## Calculated density, formation energy, density of states near the Fermi level and volume per atom of crystals that contain hafnium

For 11 crystals that contain hafnium, the density, formation energy, density of states near the Fermi level and volume per atom were calculated with PBEsol, using VASP 6.6.1, and the results are collected in the following table.

| crystal | structure | density (g/cm³) | formation energy (eV/atom) | DOS within 0.2 eV of the Fermi level (states/eV per atom) | volume per atom (Å³) |
|---|---|---|---|---|---|
| ZrHf2Cr2N5 | R3m | 10.0 | -1.36 | 0.3 | 10.306 |
| Sr2HfTaO6 | C2/m | 7.9 | -3.23 | 0.2 | 13.213 |
| HfTiO2 | R-3m | 10.3 | -2.36 | 0.6 | 10.455 |
| HfAuGe | I4/mmm | 14.0 | -0.50 | 0.3 | 17.742 |
| HfTaC2 | P4/mmm | 13.8 | -0.87 | 0.3 | 11.510 |
| HfNiPd2Si4 | Pm | 8.0 | -0.47 | 0.5 | 14.613 |
| Hf2Nb2CrN5 | I4/mmm | 10.5 | -1.37 | 0.4 | 10.540 |
| HfTaSnO6 | Imm2 | 9.9 | -2.62 | 0.1 | 10.707 |
| HfTi5Si4 | P4/m | 5.8 | -0.82 | 0.8 | 15.270 |
| Hf3AlN2 | Immm | 11.3 | -0.98 | 0.3 | 14.506 |
| Hf2CuAuSi4 | P-4m2 | 9.7 | -0.51 | 0.4 | 15.550 |

HfAuGe stands at the upper end of the range, with a volume per atom of 17.742 Å³, and ZrHf2Cr2N5 at the lower end, with 10.306 Å³. The table shows a broad tendency for the volume per atom to follow the formation energy: where the formation energy is higher, the volume per atom is usually larger too. ZrHf2Cr2N5 departs from this trend. Its formation energy is higher than that of Sr2HfTaO6 (-1.36 eV/atom against -3.23 eV/atom), yet its volume per atom is smaller (10.306 Å³ against 13.213 Å³). Of the crystals in the table, 3 contain silicon. Their mean volume per atom is 15.144 Å³, while that of the remaining crystals is 12.372 Å³.